The effective electron mass and minimum direct gap of crystals that contain nitrogen

The table below lists the effective electron mass and minimum direct gap of 11 crystals that contain nitrogen, which we calculate with r2SCAN+D3(BJ) in VASP.

<table>
<tr><th>crystal</th><th>structure</th><th>electron mass (mₑ)</th><th>minimum direct gap (eV)</th></tr>
<tr><td>ZnSnN2</td><td>P2_1/c</td><td>0.1</td><td>0.503</td></tr>
<tr><td>GaB3N4</td><td>C2/m</td><td>0.7</td><td>2.261</td></tr>
<tr><td>Si3N4</td><td>Fd-3m</td><td>0.4</td><td>4.087</td></tr>
<tr><td>InB4As2N3</td><td>Cm</td><td>0.5</td><td>1.119</td></tr>
<tr><td>AlB6N7</td><td>Fmm2</td><td>0.5</td><td>4.237</td></tr>
<tr><td>SiC2N4</td><td>Pn-3m</td><td>1.2</td><td>4.827</td></tr>
<tr><td>RbN3</td><td>P4/mmm</td><td>0.6</td><td>4.239</td></tr>
<tr><td>H4CSN2</td><td>P2_12_12</td><td>1.2</td><td>3.974</td></tr>
<tr><td>ZnH10C10N2Cl4</td><td>P2_1/c</td><td>4.3</td><td>2.446</td></tr>
<tr><td>CuH4C5SN3</td><td>P2_1</td><td>5.7</td><td>1.470</td></tr>
<tr><td>PdH12C12N2Cl4</td><td>P-1</td><td>1.0</td><td>1.378</td></tr>
</table>

In this table, the minimum direct gap does not follow the effective electron mass in any clear way. SiC2N4 has the largest minimum direct gap in the table, 4.827 eV, and ZnSnN2 has the smallest, 0.503 eV.